The 7 crystals of space group P3m1 in the table below are compared by their mean nearest-neighbour distance, elastic constant C33 and elastic constant C13. Every entry is a calculated value, obtained with PET-MAD-S 1.6 as implemented in UPET 0.3.1.

```
crystal,mean nearest-neighbour distance (Å),C33 (GPa),C13 (GPa)
Hg4TeSe2S,2.66,77,32
Ag2ICl,2.66,34,25
TaVSi,2.53,224,151
AlBP2,2.09,283,41
Hg4Te2SeS,2.70,71,31
Ge2SnPb5C4,2.42,55,12
AlGa4BiN6,1.97,304,79
```

The mean nearest-neighbour distance ranges from 1.97 Å for AlGa4BiN6 to 2.70 Å for Hg4Te2SeS. Crystals with a larger mean nearest-neighbour distance tend, on the whole, to have a lower elastic constant C33. The tendency does not hold everywhere. For Hg4TeSe2S, the mean nearest-neighbour distance is 2.66 Å, above the 2.42 Å of Ge2SnPb5C4, but the elastic constant C33 of Hg4TeSe2S, 77 GPa, is higher than that of Ge2SnPb5C4, 55 GPa.